Crystals of space group Pm: calculated mean nearest-neighbour distance, maximum zone-centre phonon frequency without LO shift and minimum optical phonon frequency

Listed below are 9 crystals of space group Pm together with their mean nearest-neighbour distance, maximum zone-centre phonon frequency without LO shift and minimum optical phonon frequency, as calculated with SevenNet-l3i5 in SevenNet. The mean atomic mass is not a result of the calculations. It follows directly from the chemical formula.

| crystal | mean atomic mass (u) | mean nearest-neighbour distance (Å) | max. phonon at Γ, no LO shift (cm⁻¹) | min. optical phonon at Γ (cm⁻¹) |
|---|---|---|---|---|
| Pt3IrSi4 | 111.2 | 2.423 | 383.1 | -32 |
| Cd3HgSeS3 | 89.1 | 2.594 | 262.1 | 27 |
| MgHg3O4 | 86.3 | 2.141 | 468.6 | 24 |
| BaMgSeO | 64.2 | 2.298 | 555.3 | 27 |
| SrZrSnPbO6 | 60.1 | 2.168 | 711.5 | 45 |
| Co3PdSi3Ge | 55.0 | 2.316 | 418.8 | 95 |
| TaSi3Ge2C2 | 54.3 | 2.025 | 822.4 | 73 |
| AlIn3O6 | 46.7 | 2.050 | 707.0 | 56 |
| Si3C | 24.1 | 1.959 | 976.5 | 96 |

Of the crystals in the table, Si3C has the highest minimum optical phonon frequency, at 96 cm⁻¹, and Pt3IrSi4 the lowest, at -32 cm⁻¹. On the whole, the minimum optical phonon frequency is lower in crystals whose mean atomic mass is higher, although not in every case. One exception is Co3PdSi3Ge: its mean atomic mass of 55.0 u is higher than that of AlIn3O6 (46.7 u), but its minimum optical phonon frequency, 95 cm⁻¹, is higher than the 56 cm⁻¹ of AlIn3O6.

One point about the table is easily missed by newcomers: a negative frequency denotes an imaginary one, and an imaginary frequency means the structure cannot be stable in this form.